**Calculated maximum shift of a host atom, maximum gap near the Fermi level and outward shift of the neighbours for point defects in crystals that contain germanium**

We report the maximum shift of a host atom, maximum gap near the Fermi level and outward shift of the neighbours of 9 point defects in crystals that contain germanium. Each value was calculated with PBE, as implemented in VASP 6.6.1.

\begin{tabular}{lrrrrr}
\hline
crystal & crystal structure & defect & max. shift of a host atom (Å) & max. gap near the Fermi level (eV) & mean outward shift of neighbours (Å) \\
\hline
Si3GeO8 & Immm & O vacancy (site 2 of 3), cell of 35 atoms & 0.110 & 2.40 & -0.014 \\
MgGeO3 & R32 & Ge-on-Mg antisite, cell of 40 atoms & 0.184 & 1.98 & 0.119 \\
LiGeBO4 & I-4 & B vacancy, cell of 34 atoms & 0.184 & 3.55 & 0.152 \\
Ge3N4 & P31c & N vacancy (site 1 of 4), cell of 27 atoms & 0.196 & 0.57 & -0.088 \\
Li6MoGeO8 & P2 & Mo-on-Li antisite (site 5 of 6), cell of 32 atoms & 0.265 & 0.69 & -0.058 \\
Si3Ge2SnN8 & Pm & Sn-on-Si antisite (site 3 of 3), cell of 28 atoms & 0.272 & 2.16 & 0.212 \\
GeSb2Te4 & – & Sb vacancy (site 1 of 2), sheet, cell of 27 atoms & 0.514 & 0.52 & -0.060 \\
Si4GeSnN8 & Pm & N-on-Si antisite (site 4 of 4), cell of 28 atoms & 0.675 & 0.40 & -0.116 \\
GeSnO4 & Cmmm & O vacancy (next to 2 Ge and 1 Sn), cell of 23 atoms & 0.770 & 1.44 & -0.169 \\
\hline
\end{tabular}

Where the outward shift of the neighbours is larger, the maximum gap near the Fermi level is usually larger too. The trend does not hold for the Sb vacancy in GeSb2Te4 and the O vacancy in GeSnO4. Although the outward shift of the neighbours of the Sb vacancy in GeSb2Te4 is larger (-0.060 Å compared with -0.169 Å), its maximum gap near the Fermi level is smaller, at 0.52 eV against 1.44 eV.